**Table of distance to the site's neighbours, gap between filled and empty levels and change in volume per atom: carbon-doped crystals that contain tin**

Calculations with r2SCAN in the unnamed code give the distance to the site's neighbours, gap between filled and empty levels and change in volume per atom of the 9 carbon-doped crystals that contain tin collected in the table.

```
crystal,crystal structure,defect,mean distance to neighbours (Å),gap between filled and empty levels (eV),change in volume (%)
Si5Ge4Sn,Imm2,"C-doped, cell of 50 atoms",2.0803,0.278,-2.334
SnS2,Fd-3m,"C-doped, cell of 24 atoms",2.2327,0.575,-0.448
Cu2ZnSnSe4,I-42m,"C-doped, cell of 32 atoms",1.9797,0.000,-3.370
GeSn,wurtzite,"C-doped, cell of 48 atoms",2.2853,0.000,-2.423
Cu2ZnSnS4,I-4,"C-doped, cell of 32 atoms",1.9829,0.000,-2.570
Si2Ge3Sn,I-4m2,"C-doped, +1% biaxial strain in the (001) plane, cell of 30 atoms",2.1425,0.312,-2.529
Ca2SnO4,Pbam,"C-doped, cell of 56 atoms",2.1045,1.662,1.073
SnS,Pnma,"C-doped, cell of 32 atoms",2.1877,0.000,-3.018
Si2Ge3SnN8,Pm,"C-doped, cell of 28 atoms",1.8915,1.086,1.296
```

Crystals with a larger change in volume per atom mostly have a larger gap between filled and empty levels as well. An exception is C-doped Si5Ge4Sn: its change in volume per atom is larger than that of C-doped Si2Ge3Sn (-2.334 % against -2.529 %), yet its gap between filled and empty levels is smaller (0.278 eV against 0.312 eV).